### Maximum atomic spin moment and density of states near the Fermi level of point defects in crystals that contain lithium

A table of 8 point defects in crystals that contain lithium is given below, with the maximum atomic spin moment and density of states near the Fermi level of each. These quantities were computed with r2SCAN, and the unnamed code was used for the calculations. For the relaxation of the crystal structures, which was done before these calculations, PBEsol had been used.

| crystal | crystal structure | defect | max. spin moment of an atom (μB) | DOS within 0.4 eV of the Fermi level (states/eV per atom) |
|---|---|---|---|---|
| LiMg6MnO8 | P4/mmm | O vacancy (next to 2 Li and 4 Mg), cell of 31 atoms | 3.78 | 0.1 |
| Li4FeCuCl8 | C2/m | Zn-doped, cell of 28 atoms | 3.55 | 0.1 |
| Li5TiAs2N | P4/mmm | V-doped, cell of 36 atoms | 0.87 | 0.1 |
| LiTi2O4 | Imm2 | Mo-doped, cell of 35 atoms | 0.91 | 0.2 |
| LiMnAs | P4/nmm | Mn vacancy, cell of 23 atoms | 3.81 | 0.2 |
| LiMnPd2 | Heusler | Pd vacancy, cell of 31 atoms | 4.11 | 0.2 |
| LiCo2O4 | Imma | Cu-doped, cell of 28 atoms | 2.71 | 0.4 |
| LiCo2 | P6_3/mmc | Li-on-Co antisite (site 1 of 2), cell of 36 atoms | 1.99 | 0.6 |

The largest maximum atomic spin moment in the table is found for the Pd vacancy in LiMnPd2 (4.11 μB), and the smallest maximum atomic spin moment for V-doped Li5TiAs2N (0.87 μB). A clear link between maximum atomic spin moment and density of states near the Fermi level is not apparent in this set of crystals. If only the 3 crystals that contain manganese are considered, a mean maximum atomic spin moment of 3.90 μB is obtained, compared with 2.01 μB for the remaining crystals.